Here are 11 crystals that contain titanium with their degree of spin polarisation near the Fermi level and net spin moment per atom. The values were calculated with LDA, using VASP. For the crystal structures, a relaxation with another method, PBEsol, was done first.

| crystal | structure | degree of spin polarisation (%) | net moment per atom (μB) |
|---|---|---|---|
| TiBO3 | R-3c | 99.0 | 0.20 |
| TiFe2BiO6 | R3 | 75.3 | 0.90 |
| TiMnSi2 | Pmn2_1 | 35.7 | 0.20 |
| TiNbO4 | I-4m2 | 15.2 | 0.03 |
| LaTiPb4 | P6/mmm | 14.4 | 0.27 |
| TiNbCrN3 | P3m1 | 8.0 | 0.35 |
| ZrTiCrN3 | P3m1 | 6.1 | 0.30 |
| TiAu | CsCl type | 4.6 | 0.07 |
| TiAu | Pmma | 3.5 | 0.16 |
| TiAu | WC type | 1.9 | 0.17 |
| Hf2Ti2CrN5 | Imm2 | 0.1 | 0.21 |

There is no clear pattern linking the degree of spin polarisation near the Fermi level to the net spin moment per atom in these data. The net spin moment per atom is largest for TiFe2BiO6 (0.90 μB) and smallest for TiNbO4 (0.03 μB).